Calculated values of electron affinity, ionisation energy and minimum direct gap for sheets that contain chlorine

The table lists the electron affinity, ionisation energy and minimum direct gap of 11 sheets that contain chlorine, calculated with HSE06@PBE in GPAW. Prior to these calculations, the structures were relaxed with PBE+D3(BJ).

| crystal | form | electron affinity (eV) | ionisation energy (eV) | minimum direct gap (eV) |
|---|---|---|---|---|
| Re3Se4Cl | single layer | 4.88 | 6.7 | 2.10 |
| PdPtCl4 | 2 layers | 4.95 | 7.4 | 2.50 |
| AlAgCl4 | 2 layers | 3.02 | 7.7 | 4.79 |
| Cd2HgCl6 | 2 layers | 4.59 | 8.6 | 4.03 |
| ZnCl2 | 5 layers | 3.40 | 8.7 | 5.34 |
| AlCl3 | 3 layers | 2.06 | 8.8 | 6.79 |
| ZnCd2Cl6 | single layer | 3.50 | 8.9 | 5.37 |
| CdCl2 | 3 layers | 3.99 | 8.9 | 4.94 |
| MgZnCl4 | single layer | 2.90 | 9.0 | 6.15 |
| CaCl2 | parallel, Cl over Cl | 1.80 | 9.1 | 7.35 |
| LuYCl6 | 3 layers | 2.81 | 9.2 | 6.40 |

Crystals with a larger minimum direct gap generally had a smaller electron affinity, although the trend was not strict. For ZnCd2Cl6 and AlAgCl4, the relation was reversed: ZnCd2Cl6 had the larger minimum direct gap (5.37 eV, compared with 4.79 eV), yet its electron affinity (3.50 eV) was larger than that of AlAgCl4 (3.02 eV). With 7.35 eV, CaCl2 showed the largest minimum direct gap of all entries. At the other end, the minimum direct gap of Re3Se4Cl was 2.10 eV.